The table below lists the c-axis product of resistivity and mean free path, density and mean nearest-neighbour distance of 8 crystals of space group R-3m. All values were calculated with PBEsol in VASP.

```
crystal  c-axis product of resistivity and mean free path (×10⁻¹⁶ Ω m²)  density (g/cm³)  mean nearest-neighbour distance (Å)
TiTa3                                                             4.918             14.1                                2.820
Sc                                                                7.914              3.2                                3.170
Ag                                                                8.740             10.8                                2.850
CuAuSn                                                           13.221             11.2                                2.579
Ti2AlN                                                           14.435              4.4                                2.257
Hf2AlN                                                           15.482             10.7                                2.400
Zr2AlN                                                           16.018              5.8                                2.432
Hf3N2                                                            16.873             13.8                                2.248
```

On the whole, the c-axis product of resistivity and mean free path decreased as the mean nearest-neighbour distance increased, so that crystals with a larger mean nearest-neighbour distance mostly had a smaller c-axis product of resistivity and mean free path. An exception to this tendency was Zr2AlN: its mean nearest-neighbour distance was larger than that of Ti2AlN (2.432 Å against 2.257 Å), yet its c-axis product of resistivity and mean free path was larger (16.018 ×10⁻¹⁶ Ω m² against 14.435 ×10⁻¹⁶ Ω m²). Among these crystals, TiTa3 had the smallest c-axis product of resistivity and mean free path (4.918 ×10⁻¹⁶ Ω m²) and Hf3N2 the largest (16.873 ×10⁻¹⁶ Ω m²). The 4 crystals that contain nitrogen had a mean c-axis product of resistivity and mean free path of 15.702 ×10⁻¹⁶ Ω m², against 8.698 ×10⁻¹⁶ Ω m² for the others. The c-axis product of resistivity and mean free path showed no steady trend down the group in the series Ti2AlN 14.435 ×10⁻¹⁶ Ω m², Zr2AlN 16.018 ×10⁻¹⁶ Ω m², Hf2AlN 15.482 ×10⁻¹⁶ Ω m².